### Computed mean nearest-neighbour distance, elastic constant C12 and transverse speed of sound for crystals that contain aluminium

The entries in the table are the mean nearest-neighbour distance, elastic constant C12 and transverse speed of sound of 16 crystals that contain aluminium, computed with PBE in GPAW.

```
crystal	mean nearest-neighbour distance (Å)	C12 (GPa)	transverse speed of sound (km/s)
ScAl2 (cubic Laves)	2.8370	38	4.8
CaAl2 (cubic Laves)	3.0004	28	4.2
AlCuO2 (R-3m)	1.9024	74	4.0
Li2AlGaGe2 (R3m)	2.6091	23	3.4
AlAs (Pa-3)	2.4397	39	3.3
AlGaBAs3 (P3m1)	2.2912	41	3.3
AlIn3N4 (P3m1)	2.0686	97	3.2
YAlO3 (P3m1)	1.9604	100	3.1
LuAl2 (cubic Laves)	2.8973	36	3.1
Al2GaSb2As (I-4m2)	2.6020	20	2.7
AlInAs2 (P3m1)	2.5309	40	2.6
Al2Au (antifluorite)	2.6276	87	2.3
ScAlAs2 (P3m1)	2.5255	42	2.1
LiMgAl (half-Heusler)	2.7298	26	1.9
LaMgAlAu (F-43m)	3.1151	53	1.5
ZnAlAu (half-Heusler)	2.6341	86	1.3
```

The highest transverse speed of sound in the table belongs to ScAl2 (4.8 km/s), the lowest to ZnAlAu (1.3 km/s). Between the elastic constant C12 and the transverse speed of sound there is no clear relation in this table.